For 7 iridium-doped crystals I give here the substitution energy and maximum gap near the Fermi level. The values come from my own calculations with HSE06, run in the unnamed code.

| crystal | crystal structure | defect | substitution energy (eV) | max. gap near the Fermi level (eV) |
|---|---|---|---|---|
| Al2Ru | Fddd | Ir-doped, cell of 48 atoms | 0.41 | 0.50 |
| SiO2 | P3_221 | Ir-doped, cell of 27 atoms | 10.15 | 2.37 |
| TaNO | C2/m | Ir-doped, cell of 36 atoms | 8.01 | 1.67 |
| SnS | Pnma | Ir-doped, cell of 32 atoms | 1.96 | 0.93 |
| Ta2O5 | C2/c | Ir-doped, cell of 28 atoms | 9.01 | 1.76 |
| Si2N2O | Cmc2_1 | Ir-doped, cell of 60 atoms | 8.37 | 2.18 |
| Si3N4 | P6_3/m | Ir-doped, cell of 42 atoms | 7.66 | 1.74 |

No crystal here exceeds the substitution energy of Ir-doped SiO2, which is 10.15 eV, and none falls below that of Ir-doped Al2Ru, which is 0.41 eV. Where one crystal has a higher substitution energy than another, its maximum gap near the Fermi level is usually larger too.

The tendency does not hold for Ir-doped TaNO and Ir-doped Si3N4: with 8.01 eV the substitution energy of Ir-doped TaNO is higher than the 7.66 eV of Ir-doped Si3N4, while the maximum gap near the Fermi level of Ir-doped TaNO, 1.67 eV, is smaller than that of Ir-doped Si3N4, 1.74 eV. A mean substitution energy of 8.88 eV for the 4 crystals that contain oxygen stands against a mean of 3.34 eV for all others. The defect energies are for neutral defects, with atoms exchanged with the pure elements.